Calculations with r2SCAN in VASP 6.6.1 gave the density of states near the Fermi level and defect formation energy of 16 point defects in crystals that contain iridium, which the table reports.

| crystal | crystal structure | defect | DOS within 0.4 eV of the Fermi level (states/eV per atom) | defect formation energy (eV) |
|---|---|---|---|---|
| Al2CuIr | Cmme | Cu-on-Ir antisite, cell of 32 atoms | 0.18 | 3.1 |
| Pt3IrSi4 | Pm | Si vacancy (site 4 of 4), cell of 31 atoms | 0.22 | 1.7 |
| Al6Cu5Ir | Pmmm | Cu vacancy (next to 8 Al), cell of 23 atoms | 0.22 | 0.1 |
| TiIrO4 | Cmmm | H interstitial, cell of 25 atoms | 0.30 | -0.4 |
| IrSi2 | fluorite | N interstitial, cell of 49 atoms | 0.32 | 0.9 |
| Ir4SiGe3 | R3 | Ir-on-Ge antisite, cell of 32 atoms | 0.36 | 1.3 |
| Sc4Ir7Si6 | Im-3m | He interstitial, cell of 35 atoms | 0.37 | 2.7 |
| TaIr3 | Cu3Au type | Ir vacancy, cell of 31 atoms | 0.44 | 3.4 |
| Ti3IrSi4 | Pm | Ti vacancy (site 1 of 3), cell of 31 atoms | 0.50 | 2.0 |
| La2CuIr4Si3 | P-4m2 | Ir vacancy (site 1 of 3), cell of 29 atoms | 0.53 | 2.9 |
| VIr3 | Cu3Au type | O interstitial, cell of 33 atoms | 0.59 | 1.9 |
| ScIr2 | cubic Laves | Ir vacancy, cell of 23 atoms | 0.75 | 2.1 |
| YIr2 | cubic Laves | Ir-on-Y antisite, cell of 24 atoms | 0.81 | 1.1 |
| IrRu | Cm | Ir vacancy (site 4 of 5), cell of 29 atoms | 0.94 | 2.3 |
| Ir | hcp | Ir interstitial, cell of 37 atoms | 1.10 | 9.7 |
| Ti3Ir | Pm-3n | Ir-on-Ti antisite, cell of 32 atoms | 1.11 | -2.4 |

In the table, the density of states near the Fermi level of the Ir-on-Ti antisite in Ti3Ir (1.11 states/eV per atom) is the highest, and that of the Cu-on-Ir antisite in Al2CuIr (0.18 states/eV per atom) the lowest. Within this table, knowing the density of states near the Fermi level of a crystal does not indicate its defect formation energy. The density of states near the Fermi level of the Ir interstitial in Ir, 1.10 states/eV per atom, is close to that of the Ir-on-Ti antisite in Ti3Ir, 1.11 states/eV per atom. Their defect formation energies differ clearly: 9.7 eV against -2.4 eV. Only neutral defects are considered. Atoms removed or added are exchanged with the pure elements.